Computed mean nearest-neighbour distance, electron affinity and surface energy: films with (100) faces

The table lists mean nearest-neighbour distance, electron affinity and surface energy for 8 films with (100) faces, calculated with PBE in Quantum ESPRESSO 7.5.

```
crystal           crystal structure    film  mean nearest-neighbour distance (Å)  electron affinity (eV)  surface energy (J/m²)
NaBiSeS(100)                 Pmn2_1   4.2 Å                                2.738                     3.0                  0.202
Al3Ga2As3P2(100)               Imm2   4.0 Å                                2.352                     3.7                  0.571
TaSi2BiO8(100)                I-4m2  10.3 Å                                1.736                     4.2                  0.405
ZrO2(100)                  I4_1/amd   6.0 Å                                2.005                     2.9                  0.891
SrCdGeTe4(100)                P-42m  12.6 Å                                2.784                     4.8                  0.132
GaInO3(100)                    C2/m   6.5 Å                                1.935                     4.9                  0.370
Cd3Te2S(100)                  I-4m2   9.1 Å                                2.679                     4.2                  0.204
HfSnO4(100)                    Cmmm   6.8 Å                                2.012                     6.0                  0.753
```

The largest electron affinity belongs to HfSnO4(100) (6.0 eV), the smallest to ZrO2(100) (2.9 eV). Between the surface energy and the electron affinity of these crystals no clear connection appears.